### Table of shear modulus, transverse speed of sound, lattice parameter a and bulk modulus for crystals with the cubic Laves structure

This page collects calculated shear modulus, transverse speed of sound, lattice parameter a and bulk modulus for 9 crystals with the cubic Laves structure. The calculations were carried out in UPET 0.3.1 at the PET-OMat-S level.

```
crystal  shear modulus (GPa)  transverse speed of sound (km/s)  a (Å)  bulk modulus (GPa)
NbOs2                   93.2                              2.41  7.308               300.6
HfIr2                   93.7                              2.25  7.398               248.9
NbCo2                  111.3                              3.47  6.720               202.2
TaNb2                   35.7                              1.82  7.683               178.2
HfNi2                   69.9                              2.42  6.903               173.6
HfAl2                   84.3                              3.37  7.465               119.4
ScAl2                   71.9                              4.89  7.588                87.6
YAl2                    61.5                              3.98  7.877                75.2
LaAl2                   47.4                              3.17  8.153                62.5
```

For NbOs2, a bulk modulus of 300.6 GPa is calculated, which is the highest in the table. The lowest bulk modulus is that of LaAl2, 62.5 GPa. Bulk modulus and lattice parameter a tend to run in opposite directions: where the bulk modulus is higher, the lattice parameter a is mostly smaller. NbOs2 and NbCo2 go against this. Although the bulk modulus of NbOs2 (300.6 GPa) is higher than that of NbCo2 (202.2 GPa), a larger lattice parameter a is obtained for NbOs2: 7.308 Å against 6.720 Å. Likewise, HfIr2 is found to have a higher bulk modulus than HfNi2 (248.9 GPa and 173.6 GPa, respectively), yet a lattice parameter a that is larger (7.398 Å and 6.903 Å).